Crystals that contain arsenic compared by band gap, mean nearest-neighbour distance and effective hole mass

For 6 crystals that contain arsenic, the band gap, mean nearest-neighbour distance and effective hole mass were calculated with optB88-vdW in SIESTA. The results are listed in the table below.

| crystal | structure | band gap (eV) | mean nearest-neighbour distance (Å) | hole mass (mₑ) |
|---|---|---|---|---|
| AlGa2As3 | P6_3mc | 0.35 | 2.4984 | 0.077 |
| Mg6SbAs3 | Cm | 0.68 | 2.7081 | 0.154 |
| TiTl2As2S6 | P-3 | 0.87 | 2.5138 | 0.533 |
| Al4AsP3 | Amm2 | 1.47 | 2.4111 | 0.306 |
| HfTl2As2S6 | P-3 | 1.54 | 2.5255 | 0.582 |
| Sc2AsPO8 | I-4m2 | 3.65 | 1.7326 | 2.774 |

The band gap is largest for Sc2AsPO8 (3.65 eV) and smallest for AlGa2As3 (0.35 eV). Sorted by effective hole mass, the crystals fall roughly into the same order by band gap. A larger effective hole mass usually comes with a larger band gap. TiTl2As2S6 and Al4AsP3 run against this tendency. Although the effective hole mass of TiTl2As2S6 is larger, 0.533 mₑ as against 0.306 mₑ, its band gap (0.87 eV) is smaller than that of Al4AsP3 (1.47 eV).